**Elastic constant C33, lattice parameter a and elastic constant C11 of crystals of space group P6_3mc**

Here are 11 crystals of space group P6_3mc with their elastic constant C33, lattice parameter a and elastic constant C11. The values come from PBE calculations run in the unnamed code.

```
crystal,C33 (GPa),a (Å),C11 (GPa)
TiNbAlC,272.4,3.0782,316
SiC,532.0,3.0950,484
MoSiC2,430.4,3.1134,363
WC,452.0,3.1604,289
NbSiC2,325.4,3.2243,359
ScNbInC,224.0,3.2489,255
ZnO,211.2,3.2719,188
MgO,201.4,3.2731,184
ScGa2N3,263.7,3.3166,267
ZrSiC2,250.9,3.3775,264
HfTiSbP,193.5,3.7293,179
```

The highest elastic constant C33 belongs to SiC (532.0 GPa), the lowest to HfTiSbP (193.5 GPa). Elastic constant C33 and elastic constant C11 tend to move together here. The crystals with a higher elastic constant C33 mostly show a higher elastic constant C11. Compare WC and NbSiC2: WC has an elastic constant C33 of 452.0 GPa and NbSiC2 one of 325.4 GPa, so WC has the higher elastic constant C33. Its elastic constant C11 is lower, though: 289 GPa for WC, 359 GPa for NbSiC2. Mean elastic constant C33: 355.3 GPa for the 7 crystals that contain carbon, 217.4 GPa for all others. These results don't show whether each crystal can be made. Some have only been described on paper.